The table lists formation energy and electronic permittivity for 8 crystals that contain calcium. I calculated all values with r2SCAN in the unnamed code.

```
crystal              formation energy (eV/atom)  electronic relative permittivity
Ca3MgSe4 (Imm2)                         −1.9589                               4.2
Ca2LiMg2B3N6 (Fmmm)                     −1.1435                               4.2
Ca2MgSe3 (Cc)                           −1.8173                               3.9
CaMg3C8 (Immm)                           0.1662                               3.8
Ba2SrCaO8 (Immm)                        −2.0136                               3.3
Ca2Cl3F (Pmn2_1)                        −3.0514                               2.9
BaCa3Cl4F4 (I4mm)                       −3.5064                               2.9
CaMgSi2O6 (C2/c)                        −3.1942                               2.9
```

Crystals with a higher formation energy mostly have a higher electronic permittivity too. CaMg3C8 and Ca3MgSe4 go against this. CaMg3C8 has the higher formation energy (0.1662 eV/atom against −1.9589 eV/atom), yet its electronic permittivity is lower: 3.8 against 4.2. Not all of these crystals are known to be makeable. Some are only hypothetical, and calculations like these do not settle the question.